Values of gap between filled and empty levels and distance to the site's neighbours in silicon-doped crystals

Below are calculated gap between filled and empty levels and distance to the site's neighbours for 13 silicon-doped crystals. The values come from HSE06 calculations run in the unnamed code.

| crystal | crystal structure | defect | gap between filled and empty levels (eV) | mean distance to neighbours (Å) |
|---|---|---|---|---|
| Bi2SeO2 | I4/mmm | Si-doped, cell of 25 atoms | 0.44 | 3.5478 |
| SrCaSb | I4/mmm | Si-doped, cell of 30 atoms | 0.00 | 3.3100 |
| InSb | wurtzite | Si-doped, cell of 36 atoms | 0.00 | 2.6065 |
| TaAs | I4_1md | Si-doped, cell of 36 atoms | 0.00 | 2.5881 |
| In3AgP2Te2 | P-4m2 | Si-doped, cell of 32 atoms | 0.00 | 2.5681 |
| ZnS | R3m | Si-doped, cell of 30 atoms | 1.86 | 2.4797 |
| ZnSnAs2 | I-42d | Si-doped, cell of 32 atoms | 0.82 | 2.3990 |
| SrTiO3 | I4/mcm | Si-doped, cell of 40 atoms | 1.55 | 2.3467 |
| CuIrGeS4 | Imma | Si-doped, cell of 28 atoms | 1.60 | 2.3245 |
| Ba2SnO4 | I4/mmm | Si-doped, cell of 35 atoms | 4.30 | 1.8602 |
| ZnGeO3 | R3c | Si-doped, cell of 40 atoms | 3.89 | 1.8253 |
| Cu2GeO4 | I4_1/amd | Si-doped, cell of 28 atoms | 3.21 | 1.6477 |
| Sc2Ge2O7 | C2/m | Si-doped, cell of 33 atoms | 6.48 | 1.6355 |

Where the distance to the site's neighbours is larger, the gap between filled and empty levels is usually smaller. Si-doped Bi2SeO2 and Si-doped TaAs do not follow this: Si-doped Bi2SeO2 has the larger distance to the site's neighbours (3.5478 Å against 2.5881 Å), but its gap between filled and empty levels is larger (0.44 eV against 0.00 eV). In the table, Si-doped Sc2Ge2O7 has the smallest distance to the site's neighbours, 1.6355 Å, and Si-doped Bi2SeO2 the largest, 3.5478 Å.